The table lists minimum direct gap and electron affinity for 7 films that contain boron, calculated with PBE in SIESTA. The geometries come from an earlier relaxation with PBEsol.

```
crystal         crystal structure                   film  minimum direct gap (eV)  electron affinity (eV)
Al2BN3(10-10)                   –  8 Å, B at the surface                     3.38                     3.1
BN(110)               zinc blende                  5.1 Å                     3.26                     4.0
Sr2MgB2S6(100)               C2/m                 14.5 Å                     1.47                     2.5
B2PN(11-20)                   R3m                  8.7 Å                     0.95                     4.5
AlBP2(010)                     Cm                  6.6 Å                     0.89                     4.2
Ca3BN3(110)                P4/mmm                 12.5 Å                     0.89                     1.4
InBP2(11-20)                  R3m                  5.4 Å                     0.44                     3.9
```

Minimum direct gap and electron affinity are not clearly related in these data. Averaged over the 3 crystals that contain phosphorus, the minimum direct gap is 0.76 eV. Over the remaining crystals it is 2.25 eV.